# Data on mean nearest-neighbour distance, effective hole mass, density and band gap for crystals that contain selenium

The table lists mean nearest-neighbour distance, effective hole mass, density and band gap for 9 crystals that contain selenium, calculated with r2SCAN+rVV10 in the unnamed plane-wave code.

| crystal | structure | mean nearest-neighbour distance (Å) | hole mass (mₑ) | density (g/cm³) | band gap (eV) |
|---|---|---|---|---|---|
| Bi3SbTe5Se | Cm | 2.986 | 0.14 | 7.260 | 0.506 |
| ZnSnSe2 | P-6m2 | 2.544 | 0.41 | 4.673 | 0.523 |
| NaAgSe | P4/nmm | 2.836 | 0.26 | 5.471 | 0.523 |
| WMo3SeS7 | P3m1 | 2.415 | 1.02 | 5.834 | 0.605 |
| InGeBi3Se7 | P3m1 | 2.815 | 0.48 | 6.985 | 0.792 |
| InSe | P6_3/mmc | 2.643 | 0.22 | 5.441 | 0.850 |
| Ga3InSe4 | P3m1 | 2.497 | 0.29 | 5.177 | 1.127 |
| Se2C | Pa-3 | 1.692 | 1.16 | 3.205 | 2.607 |
| Bi2SeO5 | Aem2 | 1.929 | 2.02 | 7.609 | 3.320 |

- Across the table, the band gap ranges from 0.506 eV for Bi3SbTe5Se to 3.320 eV for Bi2SeO5.
- Where the band gap is larger, the mean nearest-neighbour distance is mostly smaller.
- The tendency does not hold in every case. Compare InGeBi3Se7 and ZnSnSe2: the former has the larger band gap (0.792 eV against 0.523 eV), but its mean nearest-neighbour distance is larger (2.815 Å against 2.544 Å).